The minimum optical phonon frequency, volume per atom and maximum zone-centre phonon frequency without LO shift of 8 crystals of four elements were calculated with Quantum ESPRESSO at the PBEsol level and are collected in the table.

| crystal | min. optical phonon at Γ (cm⁻¹) | volume per atom (Å³) | max. phonon at Γ, no LO shift (cm⁻¹) |
|---|---|---|---|
| SrTi2SnO6 (P4mm) | -97.2 | 12.04 | 802 |
| Ba2ZrTiO6 (P4/mmm) | -312.1 | 13.60 | 741 |
| Cs2NaScF6 (Fm-3m) | 72.9 | 17.00 | 480 |
| GaSnPbH (P3m1) | -44.8 | 20.42 | 1274 |
| AlGa2SbP2 (Cm) | 69.7 | 22.74 | 426 |
| LaMg2Te3F (P-6m2) | 65.2 | 24.77 | 283 |
| MgMnTeSe (Pmm2) | 53.8 | 28.35 | 267 |
| Na3CaYSe4 (P-43m) | 35.3 | 30.12 | 260 |

On the whole, the maximum zone-centre phonon frequency without LO shift is lower where the volume per atom is larger. Compare GaSnPbH and Ba2ZrTiO6: 20.42 Å³ against 13.60 Å³ for the volume per atom, but 1274 cm⁻¹ against 741 cm⁻¹ for the maximum zone-centre phonon frequency without LO shift, so the maximum zone-centre phonon frequency without LO shift of GaSnPbH is higher despite its larger volume per atom. Na3CaYSe4 has the largest volume per atom in the table (30.12 Å³), and SrTi2SnO6 the smallest volume per atom (12.04 Å³). Negative entries in the phonon table are imaginary frequencies. They show that the structure is not stable as it stands. Bear in mind that some of these crystals exist only on paper, and calculations of this kind do not tell us which can be made.